Table of mean nearest-neighbour distance and density of states near the Fermi level: crystals that contain tellurium

AM05 calculations in VASP gave the mean nearest-neighbour distance and density of states near the Fermi level listed here for 8 crystals that contain tellurium. No calculation is needed for the mean atomic mass: the formula gives it.

```
crystal            mean nearest-neighbour distance (Å)  mean atomic mass (u)  DOS within 0.2 eV of the Fermi level (states/eV per atom)
InAuTe2 (P3m1)                                    2.75                   142                                                       0.23
InGeBiTe4 (I-4m2)                                 2.98                   130                                                       0.38
GaTe (rock salt)                                  2.90                    99                                                       0.38
HgSn2Te2Se (P3m1)                                 3.01                   129                                                       0.42
AlTe (rock salt)                                  2.89                    77                                                       0.43
CdTe (rock salt)                                  3.01                   120                                                       0.48
BeCu3Te4 (P-43m)                                  2.45                    89                                                       0.59
ZnCoTe2 (P-3m1)                                   2.62                    95                                                       0.69
```

The density of states near the Fermi level mostly falls as the mean atomic mass rises: a higher mean atomic mass tends to come with a lower density of states near the Fermi level. ZnCoTe2 goes against this: its mean atomic mass is higher than that of AlTe (95 u against 77 u), yet its density of states near the Fermi level is higher (0.69 states/eV per atom against 0.43 states/eV per atom). The highest density of states near the Fermi level belongs to ZnCoTe2 (0.69 states/eV per atom), the lowest to InAuTe2 (0.23 states/eV per atom).